**Crystals of space group Cmcm: calculated mean nearest-neighbour distance, density and formation energy**

The table lists the mean nearest-neighbour distance, density and formation energy of 7 crystals of space group Cmcm, calculated with PBE in VASP 6.6.1. Unlike the other columns, the mean atomic mass is fixed by the formula and was not calculated.

```
crystal   mean nearest-neighbour distance (Å)  mean atomic mass (u)  density (g/cm³)  formation energy (eV/atom)
VInO4                                   1.795                    38             4.48                       -2.07
Mg2ZnGe                                 2.647                    47             4.03                       -0.09
TaCrO4                                  1.880                    49             6.32                       -2.34
TaNbS5                                  2.331                    62             2.99                       -0.52
Lu3NbO7                                 2.067                    66             8.78                       -3.38
AlIn3Te4                                2.879                   110             5.50                       -0.34
CsYCdTe3                                3.069                   120             5.07                       -1.11
```

- The largest mean nearest-neighbour distance here belongs to CsYCdTe3 (3.069 Å), and the smallest to VInO4 (1.795 Å).
- The mean nearest-neighbour distance and the mean atomic mass tend to go up and down together across the table.
- Lu3NbO7 and Mg2ZnGe run against this trend. The mean atomic mass of Lu3NbO7 is higher (66 u versus 47 u), while its mean nearest-neighbour distance is smaller (2.067 Å versus 2.647 Å).